Calculated gap between filled and empty levels and defect formation energy for point defects in crystals that contain lead

I ran r2SCAN calculations in the unnamed code for 9 point defects in crystals that contain lead, and the table collects the resulting gap between filled and empty levels and defect formation energy.

```
crystal	crystal structure	defect	gap between filled and empty levels (eV)	defect formation energy (eV)
MgPbTeSe	R3m	Te-on-Pb antisite, cell of 28 atoms	0.71	2.15
SnPb5Te4S2	Pm	S-on-Te antisite (site 1 of 4), cell of 24 atoms	0.69	-0.24
Ba2TiPbO6	P4mm	Ti interstitial, cell of 31 atoms	1.63	-1.73
CaMo2PbO8	I-4	Mo vacancy (site 2 of 2), cell of 23 atoms	1.30	15.24
ScNbPb2O6	Amm2	O vacancy (next to 2 Sc), cell of 29 atoms	1.25	5.19
Si3Ge6SnPb2	P31m	Pb-on-Si antisite (next to 3 Ge and 1 Pb), cell of 36 atoms	0.00	0.04
Ti3PbO8	Cmmm	Ti vacancy (site 1 of 2), cell of 23 atoms	0.00	15.96
Pb7TeSe5S	R3m	Se vacancy (site 2 of 5), cell of 41 atoms	0.67	2.56
PbSb2S3O3	Cm	Pb-on-Sb antisite, cell of 27 atoms	0.00	2.20
```

The defect formation energies range from -1.73 eV for the Ti interstitial in Ba2TiPbO6 up to 15.96 eV for the Ti vacancy in Ti3PbO8. Here the gap between filled and empty levels and the defect formation energy appear to go their own ways. If I separate the 5 crystals that contain oxygen from the others, their mean defect formation energy comes to 7.37 eV, compared with 1.13 eV.